Using FLEUR, the effective electron mass and band gap were calculated at the WC level for 8 crystals that contain cadmium, and the values are summarised in the following table. All calculations were carried out on structures relaxed beforehand with PBE. It should be borne in mind that the mean atomic mass is determined by the formula and not by the calculations.

```
crystal      structure  electron mass (mₑ)  mean atomic mass (u)  band gap (eV)
Sc2CdO4         spinel               0.346                  38.0            2.7
MgGa4CdO8        F-43m               0.225                  38.8            2.1
CdAs2O6          P-31m               0.238                  39.8            1.8
Zn4CdS5            R3m               0.147                  53.4            1.4
CsRbCd2F6        Fm-3m               0.415                  55.7            3.1
BaCd2AsP          P4mm               0.207                  93.6            0.3
In2CdTe2Se2         C2               0.092                 107.9            0.6
ZnCdTe2           P3m1               0.054                 108.2            0.5
```

Of the crystals considered, CsRbCd2F6 has the largest effective electron mass, at 0.415 mₑ, whereas ZnCdTe2, at 0.054 mₑ, has the smallest. The band gap and the effective electron mass broadly increase together across the table. The comparison of In2CdTe2Se2 with BaCd2AsP runs counter to this trend. Although In2CdTe2Se2 has the larger band gap of the two (0.6 eV against 0.3 eV), its effective electron mass is smaller (0.092 mₑ against 0.207 mₑ).